The table below lists the ionisation energy, electron affinity and band gap of 17 films that contain sulfur, calculated with HSE06 in VASP 6.6.1. All structures had first been relaxed with a separate method, PBEsol.

| crystal | crystal structure | film | ionisation energy (eV) | electron affinity (eV) | band gap (eV) |
|---|---|---|---|---|---|
| Cu2SnS3(010) | Cc | 5.7 Å | 5.575 | 4.81 | 0.770 |
| Ge4SnTe2S3(11-20) | R3m | 6.0 Å | 4.839 | 4.02 | 0.824 |
| Ge4SnTe4S(11-20) | R3m | 8.4 Å | 4.931 | 3.85 | 1.086 |
| PdSeS(010) | P2_1/c | 5.7 Å | 5.830 | 4.51 | 1.316 |
| ZrHfS4(010) | P2_1/m | 5.6 Å | 5.499 | 3.97 | 1.529 |
| Ge3TeSeS(010) | Cm | 4.0 Å | 5.263 | 3.72 | 1.540 |
| SnS(010) | Pnma | 8.1 Å | 5.498 | 3.81 | 1.686 |
| CdHgTeS(11-20) | R3m | 6.6 Å | 5.867 | 4.06 | 1.808 |
| Cd3TeSeS(11-20) | P3m1 | 6.5 Å | 6.069 | 3.64 | 2.424 |
| NaBiS2(11-20) | – | 8 Å, Bi at the surface | 5.230 | 2.73 | 2.498 |
| ZnCd3Se3S(010) | Cm | 10.4 Å | 6.371 | 3.82 | 2.552 |
| ScAgS2(11-20) | R3m | 7.4 Å | 6.266 | 3.49 | 2.776 |
| KGdS2(11-20) | R-3m | 8.1 Å | 5.134 | 1.92 | 3.210 |
| LiAlS2(11-20) | R3m | 11.3 Å | 6.634 | 3.41 | 3.223 |
| MgZn2S3(11-20) | P3m1 | 5.8 Å | 6.716 | 2.96 | 3.761 |
| Zn2TeS(11-20) | P3m1 | 4.0 Å | 6.460 | 2.55 | 3.912 |
| ZnS(11-20) | wurtzite | 7.6 Å | 6.914 | 2.93 | 3.985 |

Compare the band gap and electron affinity columns: a larger band gap tends to go with a smaller electron affinity. Not every pair follows this. For CdHgTeS(11-20) and Ge4SnTe4S(11-20) the band gap is 1.808 eV and 1.086 eV, and the electron affinity is 4.06 eV and 3.85 eV, so CdHgTeS(11-20) has the larger band gap but the larger electron affinity. Take the 4 crystals that contain zinc. Their mean band gap is 3.553 eV, against 1.899 eV for the others. Compare KGdS2(11-20) and LiAlS2(11-20): the band gap is almost equal (3.210 eV against 3.223 eV), while the electron affinity is 1.92 eV against 3.41 eV.